Calculated ionisation energy, electron affinity and minimum direct gap of films with (11-20) faces

For 15 films with (11-20) faces, the ionisation energy, electron affinity and minimum direct gap were calculated with r2SCAN in the unnamed code. The values are collected in the following table.

```
crystal            crystal structure             film  ionisation energy (eV)  electron affinity (eV)  minimum direct gap (eV)
CdSnO3(11-20)                    R-3           11.0 Å                   7.046                     5.4                      1.6
GaIn4P5(11-20)                   R3m            6.1 Å                   5.472                     4.6                      1.1
PbTe(11-20)                NiAs type           11.2 Å                   4.455                     4.3                      0.2
ZnInAsTe(11-20)                  R3m           10.7 Å                   5.261                     4.1                      1.1
Ga2InB2Sb5(11-20)                R3m            4.1 Å                   5.216                     3.9                      1.4
AlGaBi2(11-20)                  P3m1            8.9 Å                   4.631                     3.7                      0.9
Al4C3(11-20)                    R-3m            8.3 Å                   4.864                     3.6                      1.4
ZnBe3Te2S2(11-20)                R3m            9.6 Å                   5.604                     3.4                      2.7
MgZn2P2(11-20)                 P-3m1            3.9 Å                   5.238                     3.4                      1.9
TiSiC2(11-20)                   P3m1            6.4 Å                   4.409                     3.3                      1.1
RbPb2AsBr2(11-20)              P-6m2            8.6 Å                   4.212                     3.2                      1.2
Si(11-20)                   P6_3/mmc  7.7 Å, H-capped                   5.059                     3.1                      2.2
MgSe(11-20)                 wurtzite            6.3 Å                   6.294                     2.9                      3.4
ScAlGaN3(11-20)                 P3m1            6.4 Å                   4.767                     2.5                      2.4
CaClF(11-20)                P6_3/mmc            3.9 Å                   8.387                     2.2                      6.2
```

The minimum direct gap ranges from 0.2 eV for PbTe(11-20) to 6.2 eV for CaClF(11-20). For most pairs of crystals, the one with the larger minimum direct gap has the smaller electron affinity. One counterexample is CdSnO3(11-20), whose minimum direct gap of 1.6 eV is larger than that of AlGaBi2(11-20) (0.9 eV). Its electron affinity of 5.4 eV is nevertheless larger than the 3.7 eV found for AlGaBi2(11-20). Likewise, Ga2InB2Sb5(11-20) has a larger minimum direct gap than TiSiC2(11-20) (1.4 eV versus 1.1 eV), while its electron affinity is larger, at 3.9 eV against 3.3 eV.